**Calculated lattice parameter a, minimum optical phonon frequency and effective electron mass for crystals of space group R3m**

The table below lists the lattice parameter a, minimum optical phonon frequency and effective electron mass of 10 crystals of space group R3m, which I calculated with rev-vdW-DF2 in CP2K.

| crystal | a (Å) | min. optical phonon at Γ (cm⁻¹) | electron mass (mₑ) |
|---|---|---|---|
| GeSb2Te3Se | 4.2889 | 40.0 | 0.12 |
| GeBiSbTe4 | 4.3796 | 32.1 | 0.13 |
| GeSb2Se4 | 4.0528 | 40.5 | 0.15 |
| GeSnS2 | 3.9820 | 53.3 | 0.21 |
| GeSnTeSe | 4.2728 | 62.9 | 0.28 |
| Al5As3P2 | 3.9836 | 55.4 | 0.33 |
| AuCSN | 4.0630 | -83.9 | 0.49 |
| ScGeBiTe4 | 4.2840 | 31.9 | 0.51 |
| HfTiC2 | 3.4534 | 121.3 | 0.53 |
| ScSbTeSe2 | 4.0444 | 49.8 | 0.75 |

Crystals with a higher minimum optical phonon frequency tend to have a smaller lattice parameter a, though not in every case. Not every crystal fits. Compared with AuCSN, GeSb2Te3Se has a higher minimum optical phonon frequency (40.0 cm⁻¹ versus -83.9 cm⁻¹) but a larger lattice parameter a (4.2889 Å versus 4.0630 Å).

The same happens with GeSnTeSe and ScSbTeSe2. Although GeSnTeSe has the higher minimum optical phonon frequency (62.9 cm⁻¹ versus 49.8 cm⁻¹), its lattice parameter a is larger: 4.2728 Å against 4.0444 Å for ScSbTeSe2. HfTiC2 has the highest minimum optical phonon frequency in the table, at 121.3 cm⁻¹, and AuCSN the lowest minimum optical phonon frequency, at -83.9 cm⁻¹.

A negative value in this phonon table stands for an imaginary frequency. Where one appears, I take it to mean that the structure is not stable as given.